### Calculated change in volume per atom and distance to the site's neighbours of point defects in crystals that contain molybdenum

Each row gives the calculated change in volume per atom and distance to the site's neighbours of one of 13 point defects in crystals that contain molybdenum (MACE-MPA-0+D3(BJ), MACE).

| crystal | crystal structure | defect | change in volume (%) | mean distance to neighbours (Å) |
|---|---|---|---|---|
| MgMoO4 | P2/c | Ag-doped, cell of 24 atoms | 3.13 | 2.234 |
| MoS2 | P6_3/mmc | V-doped, cell of 24 atoms | -0.17 | 2.363 |
| WMo3S8 | P-6m2 | Re-doped, cell of 48 atoms | 0.68 | 2.388 |
| WMo3Se5S3 | P3m1 | P-doped, cell of 36 atoms | -0.21 | 2.394 |
| WMoS4 | P-6m2 | P-doped, cell of 24 atoms | -0.47 | 2.413 |
| Mo2TeSe3 | P3m1 | S-doped, cell of 24 atoms | -0.62 | 2.421 |
| WMoSeS3 | P3m1 | 25% Nb | 0.59 | 2.513 |
| MoSeS | R3m | 25% Cl | 1.62 | 2.524 |
| Mo2Se3S | P3m1 | 12.5% In, −0.75% biaxial strain in the (0001) plane | -1.73 | 2.690 |
| WMoTe2Se2 | P3m1 | I-doped, cell of 36 atoms | 0.47 | 2.729 |
| Mo4Se7S | R3m | I-doped, cell of 24 atoms | 3.63 | 2.746 |
| Mo2TeSeS2 | P3m1 | Bi-doped, cell of 24 atoms | 1.58 | 2.849 |
| WMoSe4 | P-3m1 | 25% Bi | 2.46 | 3.035 |

- Of all entries, WMoSe4 with 25% Bi has the largest distance to the site's neighbours, at 3.035 Å, while Ag-doped MgMoO4 has the smallest, at 2.234 Å.
- These data show no clear trend of change in volume per atom with distance to the site's neighbours.
- With distance to the site's neighbours 2.729 Å for I-doped WMoTe2Se2 and 2.746 Å for I-doped Mo4Se7S, the two are close, yet their changes in volume per atom differ clearly: 0.47 % against 3.63 %.